I calculated formation energy and volume per atom for 9 crystals of space group P4/mmm with PBEsol, using VASP. The results are collected in the table below.

```
crystal	formation energy (eV/atom)	volume per atom (Å³)
Sr2YNbO6	-3.037	14.45
SrSc2ZrO6	-2.984	12.48
Ba2MgCrO6	-2.342	12.62
HfVCu2O4	-1.574	10.01
NaLaSn2S6	-0.805	24.30
TiTa3C4	-0.768	10.74
Ti2Ta2NbRu5	-0.468	15.00
Cu2AuSn	-0.022	15.40
MnFe5Co4	0.011	10.91
```

The largest volume per atom in the table belongs to NaLaSn2S6 (24.30 Å³), the smallest to HfVCu2O4 (10.01 Å³). Comparing the volume per atom with the formation energy, I find no consistent pattern.